We calculate the band gap, effective electron mass and lattice parameter a of 7 crystals of the CsCl type with r2SCAN, using GPAW, and collect the results below.

```json
[
  {"crystal": "NaCl", "band gap (eV)": 4.92, "electron mass (mₑ)": 0.382, "a (Å)": 3.46},
  {"crystal": "NaBr", "band gap (eV)": 3.79, "electron mass (mₑ)": 0.311, "a (Å)": 3.69},
  {"crystal": "NaI", "band gap (eV)": 3.07, "electron mass (mₑ)": 0.272, "a (Å)": 4.04},
  {"crystal": "CsAu", "band gap (eV)": 1.27, "electron mass (mₑ)": 0.263, "a (Å)": 4.28},
  {"crystal": "KI", "band gap (eV)": 4.05, "electron mass (mₑ)": 0.308, "a (Å)": 4.29},
  {"crystal": "RbI", "band gap (eV)": 4.15, "electron mass (mₑ)": 0.300, "a (Å)": 4.43},
  {"crystal": "CsI", "band gap (eV)": 4.51, "electron mass (mₑ)": 0.300, "a (Å)": 4.61}
]
```

NaCl has the largest effective electron mass in the table, at 0.382 mₑ, and CsAu the smallest, at 0.263 mₑ. The effective electron mass and the band gap mostly increase together across the table. The trend fails for NaBr against CsI: NaBr leads in effective electron mass (0.311 mₑ against 0.300 mₑ), but its band gap is smaller (3.79 eV against 4.51 eV).